### Calculated density, elastic constant C12 and elastic constant C11 of crystals of space group R3 that contain oxygen

For 11 crystals of space group R3 that contain oxygen, the density, elastic constant C12 and elastic constant C11 were calculated with MACE-MPA-0, using MACE 0.3.16. The results are gathered in the table below.

| crystal | density (g/cm³) | C12 (GPa) | C11 (GPa) |
|---|---|---|---|
| NaHf2BiO6 | 8.270 | 93.27 | 232 |
| ScGa2BiO6 | 6.861 | 128.46 | 248 |
| ScAlGaBiO6 | 6.555 | 133.95 | 277 |
| AlInSn2O6 | 6.186 | 126.97 | 222 |
| Mg2Zn2Ge3SnO12 | 5.541 | 131.63 | 302 |
| Ti2ZnCdO6 | 5.365 | 142.45 | 282 |
| MgZn4CdO6 | 5.250 | 96.07 | 162 |
| ScInO3 | 5.170 | 109.77 | 269 |
| Cr3FeO6 | 4.955 | 87.45 | 239 |
| Ti2AlGaO6 | 4.730 | 175.14 | 318 |
| LiHgAs3O6 | 4.046 | 24.98 | 40 |

Crystals with a higher elastic constant C12 tend to have a higher elastic constant C11 as well. AlInSn2O6 and Cr3FeO6 are one example that goes against this tendency. AlInSn2O6 has the higher elastic constant C12 (126.97 GPa against 87.45 GPa), but its elastic constant C11 is lower: 222 GPa against 239 GPa. Among the crystals in the table, Ti2AlGaO6 has the highest elastic constant C11 (318 GPa), and LiHgAs3O6 has the lowest elastic constant C11 (40 GPa).